The table lists the volume per atom, density and band gap of 6 crystals that contain antimony, calculated with SOGGA11 in VASP. The mean atomic mass is not a result of the calculations. It follows directly from the formula.

| crystal | mean atomic mass (u) | volume per atom (Å³) | density (g/cm³) | band gap (eV) |
|---|---|---|---|---|
| RuSbO3 (R3c) | 54.17 | 11.205 | 8.027 | 0.00 |
| CrSbO3 (R3c) | 44.35 | 12.453 | 5.914 | 1.44 |
| Ti3SbO2 (P-3m1) | 49.56 | 13.245 | 6.213 | 0.00 |
| Ga4SbP3 (P-43m) | 61.70 | 22.311 | 4.592 | 0.00 |
| CaAlSbO (P6_3mc) | 51.20 | 22.745 | 3.738 | 1.30 |
| AlGa3Sb4 (Amm2) | 90.40 | 29.063 | 5.165 | 0.40 |

On the whole, the volume per atom is smaller where the density is higher. Compare Ti3SbO2 with CrSbO3. The density of Ti3SbO2 is higher (6.213 g/cm³ against 5.914 g/cm³), while its volume per atom is larger (13.245 Å³ against 12.453 Å³). For Ti3SbO2, the volume per atom is larger than for CrSbO3, yet the density is higher. This comes from the heavier atoms of Ti3SbO2, which average 49.56 u against 44.35 u. With density equal to mean atomic mass over volume per atom, the mass wins. Of all the crystals listed, AlGa3Sb4 has the largest volume per atom (29.063 Å³) and RuSbO3 the smallest (11.205 Å³).